The data cover 7 crystals that contain antimony. For each one the table gives the effective hole mass and minimum direct gap. We calculated them with vdW-DF-C09, using SIESTA. The structures used here come from an earlier relaxation with PBEsol.

```
crystal,hole mass (mₑ),minimum direct gap (eV)
Al2Ga3Sb5 (Imm2),0.1,0.6
ZnPbSb4O12 (P-31m),1.5,2.1
CsMnSb (P4/nmm),0.9,0.7
Sc2Ga3Sb5 (Imm2),0.9,0.8
Al8SbAs7 (Pm),0.3,1.3
CdPbSb4O12 (P-31m),1.4,2.2
Al2Ga4SbP5 (Cm),0.2,0.7
```

Crystals with a larger effective hole mass mostly have a larger minimum direct gap as well. There are exceptions. One exception is CsMnSb. It has a larger effective hole mass than Al8SbAs7 (0.9 mₑ against 0.3 mₑ), but its minimum direct gap is smaller (0.7 eV against 1.3 eV). Whether a crystal can be made is not shown by these calculations. Some entries are known only in theory.